Worked example: work function and density of states near the Fermi level of sheets that contain selenium

The work function and density of states near the Fermi level of 9 sheets that contain selenium were calculated with LDA. The program was Quantum ESPRESSO 7.5. The results are in the table.

| crystal | form | work function (eV) | DOS within 0.2 eV of the Fermi level (states/eV per atom) |
|---|---|---|---|
| NbSe2 | 4 layers | 5.87 | 0.861 |
| TiTa3Se8 | single layer | 5.18 | 0.431 |
| TaSnSe4 | single layer | 5.52 | 0.420 |
| NbSnSe4 | single layer | 5.54 | 0.376 |
| VSnSe4 | single layer | 5.62 | 0.367 |
| Ta3CrSe8 | single layer | 5.02 | 0.322 |
| Ta3MoSe8 | single layer | 5.01 | 0.234 |
| ZrSnSe4 | single layer | 5.95 | 0.204 |
| TaNbPdSe6 | single layer | 5.35 | 0.193 |

NbSe2 has the highest density of states near the Fermi level in the table, 0.861 states/eV per atom. The lowest density of states near the Fermi level belongs to TaNbPdSe6, with 0.193 states/eV per atom. Is the density of states near the Fermi level related to the work function here? The table shows no clear link.